Comparing distance to the site's neighbours, change in volume per atom and maximum gap near the Fermi level across point defects in crystals that contain gallium

The table below lists the distance to the site's neighbours, change in volume per atom and maximum gap near the Fermi level of 9 point defects in crystals that contain gallium, and every value in it was calculated with PBEsol in the unnamed plane-wave code.

\begin{tabular}{lrrrrr}
\hline
crystal & crystal structure & defect & mean distance to neighbours (Å) & change in volume (\%) & max. gap near the Fermi level (eV) \\
\hline
GaAgSe2 & I-42d & Cl-doped, cell of 32 atoms & 2.74 & 1.5 & 0.21 \\
Ga3InCu4O8 & P2/m & Sn-doped, cell of 32 atoms & 2.12 & 3.9 & 0.25 \\
Al2Ga5Sb7 & Imm2 & In-doped, cell of 28 atoms & 2.79 & 1.4 & 0.30 \\
GaAlSb2 & P3m1 & Mg-doped, cell of 48 atoms & 2.73 & 0.5 & 0.31 \\
AgGaS2 & I-42d & 25\% In & 2.46 & 3.3 & 0.74 \\
Al4Ga4As5P3 & Pm & Cd-doped, cell of 32 atoms & 2.53 & 1.1 & 0.97 \\
InGaZnO4 & R3m & Si-doped, cell of 28 atoms & 1.76 & -0.4 & 1.21 \\
ScGaInN3 & P3m1 & 3.7\% O & 2.27 & 0.5 & 1.63 \\
GaN & wurtzite & 12.5\% Si & 1.79 & -0.3 & 1.93 \\
\hline
\end{tabular}

Of all the crystals listed, Sn-doped Ga3InCu4O8 has the largest change in volume per atom (3.9 %) and Si-doped InGaZnO4 the smallest (-0.4 %). There is a clear inverse trend between the change in volume per atom and the maximum gap near the Fermi level. On the whole, the crystals with a larger change in volume per atom show a smaller maximum gap near the Fermi level. We should not expect the rule to hold for every pair. For AgGaS2 with 25% In and In-doped Al2Ga5Sb7, the change in volume per atom values are 3.3 % and 1.4 %, so AgGaS2 with 25% In has the larger one, but the maximum gap near the Fermi level values are 0.74 eV and 0.30 eV, and the maximum gap near the Fermi level of AgGaS2 with 25% In is larger.